## Table of density of states near the Fermi level, mean nearest-neighbour distance and work function for films that contain titanium

Each row gives the calculated density of states near the Fermi level, mean nearest-neighbour distance and work function for one of 17 films that contain titanium. The calculations used PBE, run in GPAW.

| crystal | crystal structure | film | DOS within 0.2 eV of the Fermi level (states/eV per atom) | mean nearest-neighbour distance (Å) | work function (eV) |
|---|---|---|---|---|---|
| TiN(110) | rock salt | 7.5 Å | 0.51 | 2.030 | 3.042 |
| Ti2PBr(11-20) | P-6m2 | 10.1 Å | 0.86 | 2.494 | 3.569 |
| TiS(11-20) | WC type | 9.8 Å | 0.82 | 2.442 | 3.632 |
| TiTaB2(10-10) | R-3m | 4.7 Å | 0.62 | 2.200 | 3.716 |
| TiWN2(10-10) | P-3m1 | 9.9 Å | 0.37 | 2.056 | 3.784 |
| Ti2Nb3C5(001) | – | 11 Å, Ti at the surface | 0.42 | 2.149 | 3.910 |
| Ti2Fe(001) | – | 12 Å, Fe at the surface | 1.75 | 2.655 | 4.107 |
| TiNbAl4(010) | Amm2 | 3.9 Å | 0.99 | 2.694 | 4.118 |
| Ti2W5Si5Ge3(100) | – | 8 Å, Ti at the surface | 0.58 | 2.603 | 4.165 |
| Ti3AlGaSn(001) | – | 14 Å, Sn at the surface | 0.87 | 2.771 | 4.207 |
| Ti2AlCu(110) | Pmmm | 9.3 Å | 1.18 | 2.679 | 4.293 |
| TiMoSi2Ge2(100) | C2 | 8.4 Å | 0.55 | 2.561 | 4.355 |
| Ti2SiSn(100) | Pmn2_1 | 3.8 Å | 0.97 | 2.626 | 4.372 |
| TiW4(100) | C2/m | 19.4 Å | 0.78 | 2.671 | 4.435 |
| TiNiCu(110) | I4mm | 8.9 Å | 0.63 | 2.465 | 4.488 |
| Ti4Ni3W2(111) | – | 10 Å, W at the surface | 1.24 | 2.455 | 4.684 |
| Ti2Al3Ru5(110) | – | 11 Å, Ti at the surface | 0.71 | 2.583 | 4.699 |

Crystals with a higher density of states near the Fermi level tend to have a larger mean nearest-neighbour distance as well. The trend does not hold for Ti4Ni3W2(111) against TiW4(100). Although Ti4Ni3W2(111) has a higher density of states near the Fermi level, 1.24 states/eV per atom compared with 0.78 states/eV per atom, its mean nearest-neighbour distance of 2.455 Å is smaller than the 2.671 Å of TiW4(100). The same holds for TiS(11-20) relative to Ti2W5Si5Ge3(100). At 0.82 states/eV per atom, its density of states near the Fermi level is higher than the 0.58 states/eV per atom of Ti2W5Si5Ge3(100), yet its mean nearest-neighbour distance, 2.442 Å, is smaller than the 2.603 Å of Ti2W5Si5Ge3(100). No crystal in the table exceeds the mean nearest-neighbour distance of Ti3AlGaSn(001), which is 2.771 Å. None falls below that of TiN(110), which is 2.030 Å.